The table lists the calculated maximum gap near the Fermi level, defect formation energy and outward shift of the neighbours of 12 point defects in crystals that contain antimony. All values were obtained with PBEsol in the unnamed plane-wave code.

```
crystal       crystal structure                                                                         defect  max. gap near the Fermi level (eV)  defect formation energy (eV)  mean outward shift of neighbours (Å)
NaSb                     P2_1/c                                     Sb vacancy (site 2 of 2), cell of 31 atoms                                0.26                          0.95                                -0.097
Al5Ga2Sb2As5                R3m                              Sb-on-As antisite (site 5 of 5), cell of 42 atoms                                0.26                          0.62                                 0.140
InSbSe3                       –                             Se vacancy (next to 3 Sb), sheet, cell of 34 atoms                                0.32                          1.44                                -0.115
AlGaSbP                      Cm  P-on-Sb antisite, −1.5% biaxial strain in the (10-10) plane, cell of 36 atoms                                0.34                         -0.94                                -0.200
Sb4Te3S3                      –                     Sb vacancy (next to 1 S and 5 Te), sheet, cell of 19 atoms                                0.49                          1.13                                -0.149
Al4GaSb5                    R3m                                                   Ga vacancy, cell of 39 atoms                                0.58                          2.25                                -0.297
Bi5SbTe8Se                    –                       Se-on-Te antisite (site 2 of 8), sheet, cell of 30 atoms                                0.68                         -0.13                                -0.042
K2ZrSb2S6                   P-3                                             S-on-Sb antisite, cell of 33 atoms                                0.68                          2.32                                -0.028
K2NbSbO6                   Pmm2                                                    K vacancy, cell of 39 atoms                                0.75                          4.53                                 0.039
Na3SbSe4                  I-43m                                                   Na vacancy, cell of 31 atoms                                0.88                          2.62                                 0.083
Hf2AlPt2Sb                I-42d                                            Sb-on-Al antisite, cell of 24 atoms                                0.98                          1.81                                 0.071
Ba2LaSbO6                   R-3                                                   Sb vacancy, cell of 39 atoms                                3.60                         12.70                                 0.245
```

The defect formation energy ranges from -0.94 eV for the P-on-Sb antisite in AlGaSbP to 12.70 eV for the Sb vacancy in Ba2LaSbO6. The maximum gap near the Fermi level and the defect formation energy tend to rise together: where the maximum gap near the Fermi level is larger, the defect formation energy is mostly higher as well. The Se-on-Te antisite in Bi5SbTe8Se and the Se vacancy in InSbSe3 depart from this tendency. The maximum gap near the Fermi level of the Se-on-Te antisite in Bi5SbTe8Se is larger (0.68 eV against 0.32 eV), but its defect formation energy is lower (-0.13 eV against 1.44 eV). Likewise, the P-on-Sb antisite in AlGaSbP has a larger maximum gap near the Fermi level than the Sb vacancy in NaSb (0.34 eV against 0.26 eV) and still shows a lower defect formation energy (-0.94 eV against 0.95 eV).

The energies listed are for neutral defects, taking the pure elements as the source and sink of atoms.